### The net spin moment per atom and density of states near the Fermi level of films with (001) faces

Using FLEUR at the PW91 level, we calculated the net spin moment per atom and density of states near the Fermi level of 9 films with (001) faces. The table summarizes the results. All structures had been relaxed with PBEsol prior to these calculations.

| crystal | crystal structure | film | net moment per atom (μB) | DOS within 0.2 eV of the Fermi level (states/eV per atom) |
|---|---|---|---|---|
| MnSe(001) | – | 8 Å, Mn at the surface | 2.32 | 0.4 |
| FeCo(001) | Cmme | 7.9 Å | 2.18 | 1.3 |
| Co2PtRh(001) | – | 9 Å, Rh at the surface | 1.29 | 1.2 |
| CoPt(001) | – | 9 Å, Pt at the surface | 1.20 | 1.2 |
| MnZn2Se3(001) | – | 8 Å, Zn at the surface | 0.74 | 0.4 |
| MnAlGe(001) | P4/nmm | 11.7 Å | 0.71 | 0.5 |
| Ni(001) | fcc | 5.2 Å | 0.70 | 1.6 |
| Co2PtSi(001) | – | 9 Å, Si at the surface | 0.64 | 1.1 |
| Al4FeCo(001) | – | 13 Å, Fe at the surface | 0.34 | 0.7 |

Knowing the net spin moment per atom of a crystal in this table says little about its density of states near the Fermi level. The mean density of states near the Fermi level is 0.4 states/eV per atom among the 3 crystals that contain manganese and 1.2 states/eV per atom among the others. With similar net spin moments per atom of 0.71 μB and 0.70 μB, MnAlGe(001) and Ni(001) still differ markedly in density of states near the Fermi level: 0.5 states/eV per atom against 1.6 states/eV per atom.